Density and mean nearest-neighbour distance across crystals of space group P4/mmm

The table lists the density and mean nearest-neighbour distance of 9 crystals of space group P4/mmm, calculated with CHGNet 0.3.0 in the chgnet package. The calculations do not produce the mean atomic mass. The formula determines it.

| crystal | mean atomic mass (u) | density (g/cm³) | mean nearest-neighbour distance (Å) |
|---|---|---|---|
| ScAlBi2O6 | 58.6 | 8.0 | 2.07 |
| Al2NiPt | 76.9 | 9.5 | 2.56 |
| Sr2HfTiO6 | 49.8 | 6.2 | 2.16 |
| BaCaSeO | 68.1 | 4.5 | 2.86 |
| La2ScFeO6 | 47.5 | 6.1 | 2.16 |
| Mn2ZnAu | 93.1 | 9.8 | 2.72 |
| TiAlBi2O6 | 58.9 | 8.3 | 2.07 |
| Na5NiSO2 | 26.4 | 2.3 | 2.21 |
| DyIn5Rh | 119.9 | 8.5 | 2.91 |

- Mn2ZnAu tops the table in density with 9.8 g/cm³. Na5NiSO2 sits at the bottom with 2.3 g/cm³.
- A higher density usually goes with a higher mean atomic mass in this set.
- ScAlBi2O6 and BaCaSeO go the other way. ScAlBi2O6 has the higher density, 8.0 g/cm³ against 4.5 g/cm³, and still its mean atomic mass is lower, 58.6 u against 68.1 u.
- The crystal BaCaSeO is less dense than ScAlBi2O6 even though its atoms are heavier. They take up more room, 25.41 Å³ per atom against 12.20 Å³, and since density is mean atomic mass divided by volume per atom, the extra room accounts for the difference.
- The mean density is 5.9 g/cm³ over the 6 crystals that contain oxygen and 9.3 g/cm³ over the others.